Calculated elastic constant C44, elastic constant C11 and band gap of crystals of space group R-3c

We calculated the elastic constant C44, elastic constant C11 and band gap of 9 crystals of space group R-3c with r2SCAN, using the unnamed plane-wave code, and collected the results in the table below.

```
crystal   C44 (GPa)  C11 (GPa)  band gap (eV)
CdCO3            36     193.55            3.5
GaBO3            93     457.28            5.0
Ga2O3            88     411.99            3.6
In2S3            22     131.73            1.0
Ga2S3            21     160.31            1.1
Ni2CuSn3         78     161.26            0.0
Rh2O3           168     388.58            1.0
AlBO3           120     534.52            6.9
Y2O3             68     271.47            5.1
```

On the whole, the band gap and the elastic constant C11 rise together, though not in every case. CdCO3 and Rh2O3 go against this. CdCO3 has the larger band gap (3.5 eV against 1.0 eV), yet its elastic constant C11 is lower (193.55 GPa against 388.58 GPa). Y2O3 and Ga2O3 are another exception. Y2O3 has the larger band gap (5.1 eV against 3.6 eV), yet its elastic constant C11 is lower than that of Ga2O3: 271.47 GPa against 411.99 GPa. The band gap is largest for AlBO3 (6.9 eV) and smallest for Ni2CuSn3 (0.0 eV). Crystals that contain oxygen (6 of them) average 4.2 eV in band gap, against 0.7 eV for the remainder.